### Computed minimum direct gap, electron affinity and ionisation energy for films that contain zinc

This table covers 10 films that contain zinc. For each it gives minimum direct gap, electron affinity and ionisation energy, as calculated with PBE using Quantum ESPRESSO. The crystal structures used here were relaxed beforehand with PBEsol.

\begin{tabular}{lrrrrr}
\hline
crystal & crystal structure & film & minimum direct gap (eV) & electron affinity (eV) & ionisation energy (eV) \\
\hline
Ta2ZnO6(001) & C2 & 11.7 Å & 3.93 & 2.1 & 6.00 \\
ZnS(110) & zinc blende & 11.4 Å & 2.44 & 3.6 & 6.03 \\
MgZnTe2(11-20) & P3m1 & 8.8 Å & 2.30 & 3.3 & 5.57 \\
ZnO(001) & rock salt & 17.1 Å & 2.28 & 4.2 & 5.08 \\
ZnCdSeS(11-20) & P3m1 & 8.1 Å & 2.00 & 4.0 & 5.96 \\
ZnSe(11-20) & wurtzite & 11.9 Å & 1.96 & 3.7 & 5.71 \\
Mg5Zn3Hg2O10(11-20) & – & 8 Å, Hg at the surface & 1.89 & 3.2 & 4.92 \\
ZnCdHgS3(11-20) & P3m1 & 8.0 Å & 1.48 & 4.4 & 5.87 \\
MgZnO2(11-20) & – & 8 Å, Mg at the surface & 0.96 & 3.7 & 4.65 \\
CaZn2Sb2(11-20) & P-3m1 & 8.8 Å & 0.80 & 3.2 & 3.96 \\
\hline
\end{tabular}

The minimum direct gap and the ionisation energy tend to go together. A larger minimum direct gap usually comes with a higher ionisation energy. Compare ZnO(001) and ZnCdHgS3(11-20). The minimum direct gap is larger for ZnO(001) (2.28 eV) than for ZnCdHgS3(11-20) (1.48 eV). The ionisation energy is lower for ZnO(001) (5.08 eV) than for ZnCdHgS3(11-20) (5.87 eV). Ta2ZnO6(001) has the largest minimum direct gap in the table, 3.93 eV. CaZn2Sb2(11-20) has the smallest minimum direct gap, 0.80 eV.